A table of density and longitudinal speed of sound for crystals that contain carbon

The table below lists the density and longitudinal speed of sound of 9 crystals that contain carbon, all calculated with MACE-MPA-0 in MACE.

| crystal | structure | density (g/cm³) | longitudinal speed of sound (km/s) |
|---|---|---|---|
| ZnCS3 | R-3c | 3.260 | 5.07 |
| WSiC2 | P6_3mc | 8.530 | 5.62 |
| Zr2Hf4CN5 | Cm | 11.345 | 6.43 |
| Ti2AsC | R-3m | 5.708 | 6.91 |
| HfTaMoC3 | P-3m1 | 12.040 | 6.98 |
| HfTiTa4Nb4C10 | P2/m | 10.589 | 7.55 |
| TiNbPC | P4/mmm | 5.950 | 7.82 |
| TiNb4C2N3 | P-6m2 | 7.278 | 8.22 |
| Ti3NbC4 | Pm-3m | 5.627 | 9.92 |

The highest longitudinal speed of sound in the table belongs to Ti3NbC4 (9.92 km/s). The lowest longitudinal speed of sound belongs to ZnCS3 (5.07 km/s). In this table, longitudinal speed of sound and density show no clear relation to each other. Despite nearly matching longitudinal speed of sound (6.91 km/s for Ti2AsC, 6.98 km/s for HfTaMoC3), the two differ clearly in density, with 5.708 g/cm³ and 12.040 g/cm³.